Computed ionisation energy and band gap of films with (11-20) faces that contain selenium

For 12 films with (11-20) faces that contain selenium, ionisation energy and band gap were computed with PBE, using CP2K, and are collected below.

```
crystal             crystal structure                    film  ionisation energy (eV)  band gap (eV)
MgPbSeS(11-20)                    R3m                   4.0 Å                     5.3           2.50
Cd2TeSe(11-20)                   P3m1                   9.1 Å                     5.5           1.48
ZnCd3Te2Se2(11-20)               P3m1                   6.7 Å                     5.6           1.84
SnPbSeS(11-20)                    R3m                   4.3 Å                     4.8           1.41
GaSe(11-20)                 NiAs type                   7.7 Å                     5.0           0.64
MgCdSeS(11-20)                    R3m                   8.4 Å                     6.2           2.17
CdHgTeSe(11-20)                     –  9 Å, Te at the surface                     5.3           1.19
Sc2SeC(11-20)                     R3m                   9.5 Å                     3.8           0.79
Mg3SeO2(11-20)                  P-3m1                   6.6 Å                     4.4           0.64
CdHgSeS(11-20)                    R3m                   4.3 Å                     5.7           1.72
NaCr2HgSe4(11-20)                   –  8 Å, Hg at the surface                     5.2           0.15
ZnHgSe2(11-20)                    R3m                   4.2 Å                     5.7           1.68
```

Range of band gap: from 0.15 eV for NaCr2HgSe4(11-20) up to 2.50 eV for MgPbSeS(11-20). On the whole, ionisation energy and band gap rise together. Where the ionisation energy is higher, the band gap is mostly larger too. Compared with MgPbSeS(11-20), ZnHgSe2(11-20) has a higher ionisation energy, 5.7 eV against 5.3 eV, and nevertheless a smaller band gap, 1.68 eV against 2.50 eV. Also off the trend are NaCr2HgSe4(11-20) and Sc2SeC(11-20). The ionisation energy of NaCr2HgSe4(11-20) is higher (5.2 eV against 3.8 eV), while its band gap is smaller than that of Sc2SeC(11-20) (0.15 eV against 0.79 eV). Averaged over the 4 crystals that contain sulfur, the band gap is 1.95 eV. The remaining crystals average 1.05 eV.